### Crystals of space group P3m1, with calculated net spin moment per atom and mean nearest-neighbour distance

For 7 crystals of space group P3m1, the net spin moment per atom and mean nearest-neighbour distance were calculated with PBE+D3(BJ) in VASP 6.6.1 and collected in the table below.

```
crystal     net moment per atom (μB)  mean nearest-neighbour distance (Å)
VPtSe3S                        0.209                                 2.47
VSbSe4                         0.181                                 2.64
VMoSe3S                        0.146                                 2.46
TiVSe2S2                       0.133                                 2.43
V2Mo2SeS7                      0.133                                 2.38
Re2W2TeSe7                     0.073                                 2.54
VW3Te2Se6                      0.070                                 2.56
```

In these data, the net spin moment per atom did not follow the mean nearest-neighbour distance in any recognisable way.